### Table of ionisation energy, mean nearest-neighbour distance and electron affinity for films with (010) faces that contain selenium

The table below lists the ionisation energy, mean nearest-neighbour distance and electron affinity of 18 films with (010) faces that contain selenium, which I calculated with PBEsol in VASP.

| crystal | crystal structure | film | ionisation energy (eV) | mean nearest-neighbour distance (Å) | electron affinity (eV) |
|---|---|---|---|---|---|
| Pb2TeSe(010) | – | 8 Å, Se at the surface | 4.84 | 3.006 | 4.4 |
| Sn2Pb3Te3Se2(010) | Imm2 | 9.4 Å | 4.23 | 2.990 | 3.9 |
| Bi3SbTe5Se(010) | Cm | 6.5 Å | 4.85 | 2.837 | 4.1 |
| BiSb3Te4Se2(010) | Cm | 6.3 Å | 4.68 | 2.772 | 4.6 |
| Tl2BiSbSe4(010) | C2/m | 4.2 Å | 4.86 | 2.744 | 3.3 |
| BiSbSe3(010) | Cc | 14.9 Å | 4.84 | 2.685 | 4.2 |
| MgCd2Te2Se(010) | Cm | 9.0 Å | 5.66 | 2.641 | 3.9 |
| CsGaSe3(010) | P2_1/c | 19.2 Å | 4.31 | 2.629 | 2.5 |
| NaLiSb2Se4(010) | Cm | 8.6 Å | 4.91 | 2.609 | 4.5 |
| Hg2SeS(010) | Cm | 10.6 Å | 5.46 | 2.528 | 4.8 |
| Al2Se3(010) | Cc | 6.7 Å | 5.80 | 2.394 | 3.9 |
| OsSe2(010) | Pnnm | 6.0 Å | 5.04 | 2.385 | 5.0 |
| Zn5TeSeS3(010) | Imm2 | 7.9 Å | 5.16 | 2.334 | 3.7 |
| MgZn3SeS3(010) | Cm | 5.8 Å | 6.11 | 2.304 | 3.4 |
| Zn4SeS3(010) | Cm | 5.8 Å | 6.12 | 2.283 | 3.5 |
| Zn5SeS4(010) | Cm | 7.7 Å | 5.97 | 2.281 | 3.6 |
| PdSeS(010) | P2_1/c | 5.8 Å | 5.19 | 2.259 | 4.7 |
| KSeCN(010) | Pbcm | 6.7 Å | 5.73 | 1.728 | 2.0 |

As a rule, though with some exceptions, I find a smaller mean nearest-neighbour distance for crystals whose ionisation energy is higher. This does not hold for Bi3SbTe5Se(010) and CsGaSe3(010). Although the ionisation energy of Bi3SbTe5Se(010) is higher (4.85 eV compared with 4.31 eV), its mean nearest-neighbour distance of 2.837 Å is larger than the 2.629 Å of CsGaSe3(010). Al2Se3(010) and KSeCN(010) have nearly the same ionisation energy (5.80 eV and 5.73 eV), but clearly different mean nearest-neighbour distances (2.394 Å and 1.728 Å).